The table lists shear modulus, Poisson's ratio and formation energy for 11 crystals of space group Cm, calculated with MACE-MPA-0+D3(BJ) in MACE 0.3.16.

\begin{tabular}{lrrr}
\hline
crystal & shear modulus (GPa) & Poisson's ratio & formation energy (eV/atom) \\
\hline
Mg2ZrHfTi2O10 & 63.5 & 0.3104 & -3.30 \\
WMo2Se3S3 & 43.8 & 0.2434 & -0.82 \\
ScAl2InS6 & 25.4 & 0.3174 & -1.21 \\
Y4S5O & 24.5 & 0.3530 & -2.42 \\
Y2Bi2Te3Se3 & 18.8 & 0.2772 & -1.04 \\
BiSb3Te4Se2 & 17.8 & 0.2758 & -0.24 \\
Ga3In3TeSe5 & 17.0 & 0.2592 & -0.50 \\
GaIn3Se4 & 15.6 & 0.2662 & -0.52 \\
MgBeCd2Te4 & 13.5 & 0.3666 & -0.40 \\
In3Sb3Te4SeS4 & 11.6 & 0.3371 & -0.35 \\
Bi4I3Br & 6.9 & 0.3100 & -0.57 \\
\hline
\end{tabular}

The highest formation energy belongs to BiSb3Te4Se2 (−0.24 eV/atom), the lowest to Mg2ZrHfTi2O10 (−3.30 eV/atom). The shear modulus and the formation energy tend to move in opposite directions: a higher shear modulus mostly comes with a lower formation energy. BiSb3Te4Se2 does not fit this trend. Its shear modulus is higher than that of Bi4I3Br (17.8 GPa against 6.9 GPa), yet its formation energy is higher (−0.24 eV/atom against −0.57 eV/atom). 6 crystals here contain selenium. Their formation energy averages −0.58 eV/atom, against −1.58 eV/atom for the others.